# Calculated distance to the site's neighbours, change in volume per atom and maximum gap near the Fermi level of point defects in crystals that contain selenium

This table holds calculated distance to the site's neighbours, change in volume per atom and maximum gap near the Fermi level for 10 point defects in crystals that contain selenium. The calculations were done in VASP at the r2SCAN level.

```
crystal	crystal structure	defect	mean distance to neighbours (Å)	change in volume (%)	max. gap near the Fermi level (eV)
Ge2TeSe	P3m1	Bi-doped, cell of 36 atoms	3.09	1.280	0.5
Cd5Te3Se2	R3m	In-doped, cell of 30 atoms	2.88	1.075	0.5
Cd4TeSe3	P3m1	Al-doped, cell of 32 atoms	2.59	-0.035	0.9
MgCdHg2Se4	Pmm2	As-doped, cell of 32 atoms	2.57	-0.206	0.4
Cd4SeS3	P3m1	6.25% Al	2.39	-0.312	1.5
Mg3Te2Se	I-4m2	16.7% Mn	2.66	-0.752	2.4
Ba3SeS2	P-6m2	8.33% La	3.05	-2.348	2.3
Zn4TeSe3	P-43m	P-doped, cell of 32 atoms	2.30	-2.450	1.7
Sn2SeS3	Imm2	25% Al	2.46	-5.094	0.6
CdSe	wurtzite	12.5% Be	2.32	-6.048	1.3
```

Of the crystals in the table, Bi-doped Ge2TeSe has the largest distance to the site's neighbours (3.09 Å) and P-doped Zn4TeSe3 the smallest (2.30 Å). As a rule, the distance to the site's neighbours is larger where the change in volume per atom is larger, though the rule is not strict. One exception is Al-doped Cd4TeSe3. Its change in volume per atom is larger than that of Ba3SeS2 with 8.33% La (-0.035 % against -2.348 %), and still its distance to the site's neighbours, at 2.59 Å, is smaller than that of Ba3SeS2 with 8.33% La, at 3.05 Å.